A survey of minimum direct gap and formation energy in crystals of space group Cm that contain oxygen

Here we compare 15 crystals of space group Cm that contain oxygen in terms of their minimum direct gap and formation energy. The values were computed with PBEsol, using VASP 6.6.1. The mean atomic mass column needs no calculation, since it is fixed by the formula of each crystal.

```
crystal	minimum direct gap (eV)	formation energy (eV/atom)	mean atomic mass (u)
Al3InSn2O8	1.670	-2.2100	40
LaScTa2O8	3.677	-3.2291	56
Mg2GeSnO6	0.566	-2.0631	34
ZrSn2Pb3O9	2.996	-1.8635	73
Mg2GePbO4	1.718	-1.7244	49
Ta2Nb4O15	2.766	-2.7798	46
MgZn4Cd3O8	0.426	-1.4463	47
Sc2GaBiO6	2.392	-2.5385	46
CaMg2ZnCd2O6	1.259	-1.9481	40
HfCdO3	2.214	-2.5257	68
MgSiO3	1.590	-2.5944	20
NbAl2SbO8	3.086	-2.5221	33
La3ScO6	3.628	-3.4843	56
Sc2Al3InCd3O12	1.910	-2.4154	39
Mg2Zn5CdO8	0.814	-1.7247	38
```

The formation energy and the minimum direct gap broadly run against each other: where the formation energy is higher, the minimum direct gap is usually smaller. Compare ZrSn2Pb3O9 with MgSiO3. Although ZrSn2Pb3O9 has the higher formation energy (−1.8635 eV/atom versus −2.5944 eV/atom), its minimum direct gap of 2.996 eV is larger than that of MgSiO3, which is 1.590 eV. A further exception involves Mg2GePbO4 and Mg2GeSnO6: Mg2GePbO4 has the higher formation energy (−1.7244 eV/atom against −2.0631 eV/atom), yet its minimum direct gap is larger than that of Mg2GeSnO6 (1.718 eV against 0.566 eV). The 6 crystals that contain magnesium have a mean minimum direct gap of 1.062 eV, the others one of 2.704 eV.